Table of band gaps for crystals that contain sulfur

The table below lists the band gaps of 11 crystals that contain sulfur, which we calculate with HSE06 in VASP 6.6.1. A relaxation with PBE+D3(BJ) provides the crystal structures for these calculations. We take the mean atomic mass from the formula, not from the calculations.

```
crystal	structure	band gap (eV)	mean atomic mass (u)
ZnCdAsPS6	P1	2.84	47.6
AlS	P6_3mc	2.16	29.5
ZrSnS4	P3m1	1.70	56.4
ZrHfS4	P2/m	1.49	66.3
Mo2SeS3	Pmn2_1	1.26	61.2
Mo2SeS3	P2_1/m	1.25	61.2
Hg3TeS2	C2	1.22	132.2
Sb2S3	R-3m	0.56	67.9
Sn4TeSe2S5	Pm	0.00	76.7
AlAuSeS	P3m1	0.00	83.7
PtSeS	P3m1	0.00	102.0
```

Most crystals that have a larger band gap show a lower mean atomic mass. The tendency does not hold for Hg3TeS2 and Sn4TeSe2S5. With 1.22 eV against 0.00 eV, Hg3TeS2 has the larger band gap, yet its mean atomic mass (132.2 u) is higher than that of Sn4TeSe2S5 (76.7 u). A mean band gap of 0.50 eV holds for the 5 crystals that contain selenium, against 1.66 eV for the remaining ones.